Table of Fermi velocity and density of states near the Fermi level for crystals that contain platinum

Below are 7 crystals that contain platinum with their Fermi velocity and density of states near the Fermi level. The values come from calculations with TASK, run in VASP 6.6.1. All calculations start from structures relaxed with r2SCAN. The mean atomic mass was not calculated with the other values. It is taken from the formula.

```
crystal  structure  mean atomic mass (u)  mean Fermi velocity (×10⁵ m/s)  DOS within 0.2 eV of the Fermi level (states/eV per atom)
Fe2PtSn      F-43m                   106                            5.92                                                      0.393
Pt2Sn       I4/mmm                   170                           11.56                                                      0.314
Pt2Ge       I4/mmm                   154                           11.71                                                      0.236
Pt2Si       I4/mmm                   139                           12.18                                                      0.218
Fe2PtPb      F-43m                   128                            5.26                                                      0.446
GaFe2Pt      F-43m                    94                            4.31                                                      0.599
Fe2PtSi      F-43m                    84                            6.41                                                      0.294
```

The Fermi velocity is highest for Pt2Si (12.18 ×10⁵ m/s) and lowest for GaFe2Pt (4.31 ×10⁵ m/s). Where the density of states near the Fermi level is higher, the Fermi velocity is mostly lower. This does not hold for Pt2Sn and Fe2PtSi. Pt2Sn has the higher density of states near the Fermi level of the two, 0.314 states/eV per atom against 0.294 states/eV per atom. Its Fermi velocity of 11.56 ×10⁵ m/s is higher than the 6.41 ×10⁵ m/s of Fe2PtSi. The Fermi velocity drops at every step along Pt2Si 12.18 ×10⁵ m/s, Pt2Ge 11.71 ×10⁵ m/s, Pt2Sn 11.56 ×10⁵ m/s, where one element moves down its group.